**Table of maximum atomic spin moment and density of states near the Fermi level for films with (001) faces that contain boron**

Calculated maximum atomic spin moment and density of states near the Fermi level (method r2SCAN, code VASP) are tabulated for 6 films with (001) faces that contain boron. The crystal structures had been relaxed beforehand with PBEsol.

| crystal | crystal structure | film | max. spin moment of an atom (μB) | DOS within 0.2 eV of the Fermi level (states/eV per atom) |
|---|---|---|---|---|
| MnB(001) | Pnma | 4.1 Å | 3.449 | 0.58 |
| Fe4B3(001) | C2/c | 11.1 Å | 2.697 | 0.49 |
| FeB(001) | Cmcm | 5.9 Å | 2.059 | 0.48 |
| Fe3NiB4(001) | – | 8 Å, Ni at the surface | 2.152 | 0.39 |
| Fe2MoB4(001) | Immm | 18.8 Å | 2.110 | 0.38 |
| FeB4(001) | Pnnm | 7.5 Å | 1.186 | 0.20 |

Across the table, maximum atomic spin moment and density of states near the Fermi level largely rise together. The trend does not hold for Fe3NiB4(001) compared with FeB(001). With a maximum atomic spin moment of 2.152 μB against 2.059 μB, Fe3NiB4(001) still has the lower density of states near the Fermi level, 0.39 states/eV per atom against 0.48 states/eV per atom. MnB(001) has the highest density of states near the Fermi level in the table (0.58 states/eV per atom), and FeB4(001) has the lowest density of states near the Fermi level (0.20 states/eV per atom).